## On the formation energies of crystals of space group I4/mmm

In this section we turn to 18 crystals of space group I4/mmm, whose formation energies were calculated with PBEsol using VASP and are set out in the table below. Unlike the other columns, the mean atomic mass requires no calculation of this kind, since it is fixed by the formula alone.

```
crystal	mean atomic mass (u)	formation energy (eV/atom)
NiW2	142	0.2738
CaC2	21	0.0668
AlRu7	92	0.0226
V3Cu2	56	0.0206
FeNi4Pt3	109	-0.1105
Zn4NiCu3	64	-0.1380
Ti3Co4	54	-0.1775
Al3Fe4	43	-0.2272
Zr2Pd	96	-0.4942
SnPb4S5	111	-0.5306
SmMn2Si2	63	-0.5332
SrN2	39	-0.6479
Al2NiPt5	136	-0.6798
Zr5C2N3	52	-1.5745
Hf5C2N3	96	-1.6517
HfF2	72	-2.2132
HfTa3O8	71	-2.7171
MgSc2O4	25	-2.9586
```

If one sets the mean atomic mass against the formation energy, no consistent pattern emerges for these crystals. Averaged over the 3 crystals that contain hafnium, the formation energy comes to -2.1940 eV/atom, compared with -0.5125 eV/atom for the remainder. The highest formation energy in the table belongs to NiW2 and the lowest to MgSc2O4, the two values being 0.2738 eV/atom and -2.9586 eV/atom.